### Calculated band gaps for crystals that contain zirconium

We ran BLYP calculations in SIESTA 5.4.2 on 9 crystals that contain zirconium, and what you see in the table are the resulting band gaps. The structures weren't relaxed again. They had been relaxed with PBEsol before. The mean atomic mass column is just worked out from the formula of each crystal.

| crystal | band gap (eV) | mean atomic mass (u) |
|---|---|---|
| ZrSiC2 (P6_3mc) | 0.9 | 35.8 |
| ZrTiN2 (P-6m2) | 0.0 | 41.8 |
| Zr3HfO8 (P-4m2) | 4.1 | 48.3 |
| BaZrO3 (cubic perovskite) | 3.2 | 55.3 |
| Zr4Al2CN (P-3m1) | 0.0 | 55.6 |
| SrZr2PbO6 (Amm2) | 3.3 | 57.3 |
| BaZr2PbO6 (Amm2) | 3.4 | 62.3 |
| ZrW3Si4 (Pmm2) | 0.0 | 94.4 |
| ZrNb2Re (P2/m) | 0.0 | 115.8 |

For BaZrO3 and Zr4Al2CN the mean atomic mass hardly differs (55.3 u and 55.6 u), while the band gap clearly does (3.2 eV and 0.0 eV). For mean atomic mass and band gap, there's no clear pattern across the table. For the band gap, the 4 crystals that contain oxygen give a mean of 3.5 eV, and all the others a mean of 0.2 eV.